**Calculated surface energy, density of states near the Fermi level and work function for films that contain cobalt**

The table lists the surface energy, density of states near the Fermi level and work function of 10 films that contain cobalt, calculated with PBE in VASP.

```json
[
  {"crystal": "FeCoNi(11-20)", "crystal structure": "P3m1", "film": "3.8 Å", "surface energy (J/m²)": 2.24, "DOS within 0.2 eV of the Fermi level (states/eV per atom)": 1.30, "work function (eV)": 4.309},
  {"crystal": "Ta2Co(101)", "crystal structure": "I4/mcm", "film": "7.7 Å", "surface energy (J/m²)": 2.77, "DOS within 0.2 eV of the Fermi level (states/eV per atom)": 1.15, "work function (eV)": 4.276},
  {"crystal": "ScHfCo2(110)", "crystal structure": "Heusler", "film": "4.4 Å", "surface energy (J/m²)": 1.61, "DOS within 0.2 eV of the Fermi level (states/eV per atom)": 0.95, "work function (eV)": 3.671},
  {"crystal": "GaCo(110)", "crystal structure": "CsCl type", "film": "8.1 Å", "surface energy (J/m²)": 1.44, "DOS within 0.2 eV of the Fermi level (states/eV per atom)": 0.80, "work function (eV)": 4.821},
  {"crystal": "CoGe(110)", "crystal structure": "C2/m", "film": "7.1 Å", "surface energy (J/m²)": 1.46, "DOS within 0.2 eV of the Fermi level (states/eV per atom)": 0.77, "work function (eV)": 4.662},
  {"crystal": "Ti3CoPd2Ge3(110)", "crystal structure": "Amm2", "film": "7.1 Å", "surface energy (J/m²)": 1.81, "DOS within 0.2 eV of the Fermi level (states/eV per atom)": 0.73, "work function (eV)": 4.142},
  {"crystal": "SrCoAgAs2(100)", "crystal structure": "P4/nmm", "film": "8.7 Å", "surface energy (J/m²)": 0.81, "DOS within 0.2 eV of the Fermi level (states/eV per atom)": 0.69, "work function (eV)": 3.792},
  {"crystal": "YCoCuP2(100)", "crystal structure": "I-4m2", "film": "7.7 Å", "surface energy (J/m²)": 1.40, "DOS within 0.2 eV of the Fermi level (states/eV per atom)": 0.57, "work function (eV)": 3.823},
  {"crystal": "CoNiSi3Ge(11-20)", "crystal structure": "R3m", "film": "3.9 Å", "surface energy (J/m²)": 1.26, "DOS within 0.2 eV of the Fermi level (states/eV per atom)": 0.52, "work function (eV)": 4.590},
  {"crystal": "Co2NiSi6(101)", "crystal structure": "I4/mmm", "film": "14.8 Å", "surface energy (J/m²)": 1.56, "DOS within 0.2 eV of the Fermi level (states/eV per atom)": 0.35, "work function (eV)": 4.875}
]
```

The highest surface energy belongs to Ta2Co(101) with 2.77 J/m², the lowest surface energy to SrCoAgAs2(100) with 0.81 J/m². Crystals with higher surface energies mostly have higher densities of states near the Fermi level as well. Compare Co2NiSi6(101) and SrCoAgAs2(100). With 1.56 J/m², the surface energy of Co2NiSi6(101) is higher than the 0.81 J/m² of SrCoAgAs2(100), yet its density of states near the Fermi level, 0.35 states/eV per atom, is lower than 0.69 states/eV per atom.